The table lists the electronic permittivity and formation energy of 10 crystals that contain oxygen, calculated with LDA in VASP.

| crystal | structure | electronic relative permittivity | formation energy (eV/atom) |
|---|---|---|---|
| GaPO4 | P3_121 | 2.78 | -2.46 |
| K2CdSe2O6 | R-3m | 3.34 | -1.55 |
| CsKO | half-Heusler | 4.07 | -1.25 |
| Li2TeO3 | Cc | 4.09 | -1.86 |
| HfSnO4 | Cmmm | 4.48 | -3.00 |
| ZrGeO4 | Cmmm | 4.87 | -2.86 |
| ZrHfO4 | Pmmn | 5.39 | -3.93 |
| LiNbO3 | R3c | 5.61 | -2.96 |
| NbAlO4 | P-4m2 | 6.08 | -3.10 |
| SrCaTi2O6 | I-42m | 6.38 | -3.59 |

Crystals with a higher electronic permittivity mostly have a lower formation energy. The tendency does not hold for CsKO and GaPO4. With an electronic permittivity of 4.07 against 2.78, CsKO still has a formation energy of -1.25 eV/atom, which is higher than the -2.46 eV/atom of GaPO4.